## Results of a calculation of minimum optical phonon frequency, maximum zone-centre phonon frequency without LO shift and mean nearest-neighbour distance for crystals of space group C2/m

In a series of LAMMPS 22 Jul 2025 calculations with rigid-ion Morse, the minimum optical phonon frequency, maximum zone-centre phonon frequency without LO shift and mean nearest-neighbour distance were determined for 10 crystals of space group C2/m, and the table summarizes the outcome. Unlike the other columns, the mean atomic mass was not calculated but derived from the formula of each crystal.

| crystal | min. optical phonon at Γ (cm⁻¹) | max. phonon at Γ, no LO shift (cm⁻¹) | mean atomic mass (u) | mean nearest-neighbour distance (Å) |
|---|---|---|---|---|
| Si3GeO8 | 189 | 1020.84 | 23.7 | 1.827 |
| SiGeSn2O8 | 12 | 929.45 | 38.8 | 1.892 |
| Ca2Ge3O8 | 102 | 877.33 | 32.8 | 1.921 |
| Li2MgGeO4 | 193 | 813.57 | 21.9 | 1.953 |
| Sc2Sn2O7 | 35 | 983.34 | 39.9 | 1.953 |
| ZrTiO4 | 114 | 987.05 | 33.8 | 1.956 |
| Mg4ZrGeO8 | 157 | 860.82 | 27.8 | 1.958 |
| CaZn3O4 | 127 | 686.73 | 37.5 | 2.086 |
| CaZnO2 | −80 | 641.66 | 34.4 | 2.100 |
| MgCo3O4 | 147 | 680.68 | 33.1 | 2.120 |

The minimum optical phonon frequency and the mean atomic mass broadly move in opposite directions, so that crystals whose minimum optical phonon frequency is higher usually have a lower mean atomic mass. Not all crystals follow the trend, as Sc2Sn2O7 and CaZnO2 show. The minimum optical phonon frequency is higher for Sc2Sn2O7 (35 cm⁻¹ versus −80 cm⁻¹), but the mean atomic mass of Sc2Sn2O7, 39.9 u, is higher than that of CaZnO2, 34.4 u. A second departure from this tendency appears for CaZn3O4 and Ca2Ge3O8: although CaZn3O4 has the higher minimum optical phonon frequency (127 cm⁻¹ against 102 cm⁻¹), its mean atomic mass of 37.5 u is higher than the 32.8 u found for Ca2Ge3O8. The mean minimum optical phonon frequency amounts to 166 cm⁻¹ among the 3 crystals that contain magnesium and to 71 cm⁻¹ among the remaining ones.

For the phonon frequencies tabulated below, a negative sign marks an imaginary frequency. Such a frequency signals that the structure, in the form used for the calculation, is not stable.